Here we look at 10 point defects in crystals that contain titanium. Their density of states near the Fermi level, distance to the site's neighbours and change in volume per atom were calculated with PBEsol, using VASP 6.6.1, and are given in the table.

\begin{tabular}{lrrrrr}
\hline
crystal & crystal structure & defect & DOS within 0.4 eV of the Fermi level (states/eV per atom) & mean distance to neighbours (Å) & change in volume (\%) \\
\hline
TiAg & P4/nmm & 6.25\% In & 0.58 & 2.92 & 0.8 \\
Ti4Si3Ge & P2/m & 12.5\% Ta & 0.58 & 2.79 & 0.8 \\
TiAl3CuPt & Amm2 & 16.7\% Zn & 0.49 & 2.75 & 0.5 \\
TiCoSi & P-62m & 16.7\% Ru & 0.68 & 2.65 & 2.1 \\
TiWPC & R3m & As-doped, cell of 28 atoms & 0.50 & 2.62 & 0.8 \\
TiB & Pnma & 12.5\% Hf & 0.54 & 2.43 & 3.0 \\
Ti3GeC2 & P6\_3/mmc & 5.56\% Zr & 0.30 & 2.20 & 1.4 \\
HfTi2N3 & I4/mmm & Nb-doped, cell of 30 atoms & 0.39 & 2.17 & -0.7 \\
TiNbAlC & P-3m1 & Mo-doped, cell of 32 atoms & 0.37 & 2.10 & -0.6 \\
TiNbH4 & R-3m & Mo-doped, cell of 24 atoms & 0.37 & 1.90 & -0.2 \\
\hline
\end{tabular}

Of all the crystals in the table, TiCoSi with 16.7% Ru has the highest density of states near the Fermi level (0.68 states/eV per atom) and Ti3GeC2 with 5.56% Zr the lowest (0.30 states/eV per atom). When we compare the density of states near the Fermi level with the distance to the site's neighbours, we see that a higher density of states near the Fermi level usually comes with a larger distance to the site's neighbours.

One case that goes against this is TiB with 12.5% Hf compared with TiAl3CuPt with 16.7% Zn. With a density of states near the Fermi level of 0.54 states/eV per atom against 0.49 states/eV per atom, TiB with 12.5% Hf has the higher density of states near the Fermi level, but its distance to the site's neighbours of 2.43 Å is smaller than the 2.75 Å of TiAl3CuPt with 16.7% Zn. For the 3 crystals in the table that contain carbon, the mean density of states near the Fermi level comes to 0.39 states/eV per atom. For all the others it is 0.52 states/eV per atom.